Formation energies for a set of crystals of space group P3m1 that contain tellurium

This table lists the formation energies of 15 crystals of space group P3m1 that contain tellurium, which I calculated with rev-vdW-DF2 in VASP. Note on the mean atomic mass: it is derived from the formula, not from the calculations.

```
crystal      formation energy (eV/atom)  mean atomic mass (u)
Nb2TeS3                          −1.000                 68.27
Ga2In2TeSe3                      −0.435                 91.70
ReMoTeSeS2                       −0.470                 92.14
Zn2SnTe2Se                       −0.291                 97.27
Ge2As2Te5                        −0.051                103.68
Ga2GeSb2Te7                      −0.129                112.40
ScGeSb3Te7                       −0.345                114.67
TaMo3Te7Se                       −0.302                120.08
InGe2BiTe5                       −0.169                123.01
Pt5Te3Se6S                       −0.352                124.27
TiPt4Te6Se4                      −0.419                127.31
Hf3NbTe6Se2                      −0.708                129.33
WMoTe4                           −0.155                131.70
HfTaSnTe6                        −0.366                138.19
Hg2SnTe2Se                       −0.168                142.34
```

- In this table Ge2As2Te5 reaches the highest formation energy, −0.051 eV/atom, while Nb2TeS3 has the lowest formation energy, −1.000 eV/atom.
- The mean atomic mass and the formation energy appear unrelated in this set of crystals.
- With mean atomic mass values of 129.33 u and 131.70 u, Hf3NbTe6Se2 and WMoTe4 are almost alike in this respect. Their formation energy values, −0.708 eV/atom and −0.155 eV/atom, are not.